This entry collects volume per atom and effective electron mass for 6 crystals of space group I-4. None of the values is measured: I calculated all of them in the unnamed code with r2SCAN+SOC.

| crystal | volume per atom (Å³) | electron mass (mₑ) |
|---|---|---|
| GaAgSnS4 | 24.3 | 0.253 |
| Cd2SiGeAs4 | 24.6 | 0.048 |
| GaCu2BSe4 | 19.3 | 0.133 |
| AlCu2BSe4 | 19.2 | 0.161 |
| LiGaSnS4 | 23.4 | 0.416 |
| InCu2BSe4 | 20.6 | 0.113 |

Knowing the volume per atom of a crystal in this table tells little about its effective electron mass. Averaged over the 3 crystals that contain selenium, the volume per atom comes to 19.7 Å³, against 24.1 Å³ for the rest. In the series AlCu2BSe4 19.2 Å³, GaCu2BSe4 19.3 Å³, InCu2BSe4 20.6 Å³ a single element is replaced by the next one down its group each time, and each replacement raises the volume per atom.